# Mean nearest-neighbour distance, minimum direct gap and electron affinity across films that contain sodium

Table below has 7 films that contain sodium. Columns: mean nearest-neighbour distance, minimum direct gap and electron affinity. All values calculated with r2SCAN+D3(BJ)-ATM in the unnamed plane-wave code.

```
crystal            crystal structure                    film  mean nearest-neighbour distance (Å)  minimum direct gap (eV)  electron affinity (eV)
BaNaP(10-10)                   P-62m                   6.8 Å                               2.9910                      0.8                     1.8
Na2LiRh3O6(010)                 C2/m                   9.4 Å                               2.0526                      0.3                     3.5
Na2Nb2SeO5(10-11)                  –  9 Å, Se at the surface                               2.0287                      2.9                     3.7
Na2Nb2SO5(10-11)                   –   9 Å, S at the surface                               2.0129                      3.3                     3.5
K2NaAlF6(110)                  Fm-3m                   5.7 Å                               1.9996                      6.3                     1.4
NaNbO3(10-11)                      –   9 Å, O at the surface                               1.9521                      4.4                     2.5
Na5LiC6(010)                    Imm2                   6.1 Å                               1.8612                      3.9                     0.9
```

Mean nearest-neighbour distance and minimum direct gap tend to move in opposite directions here. There are exceptions. One case that does not fit: K2NaAlF6(110) against Na5LiC6(010). The mean nearest-neighbour distance of K2NaAlF6(110) is larger (1.9996 Å against 1.8612 Å). Its minimum direct gap is larger (6.3 eV against 3.9 eV). Largest value of minimum direct gap is for K2NaAlF6(110) (6.3 eV). Smallest is for Na2LiRh3O6(010) (0.3 eV).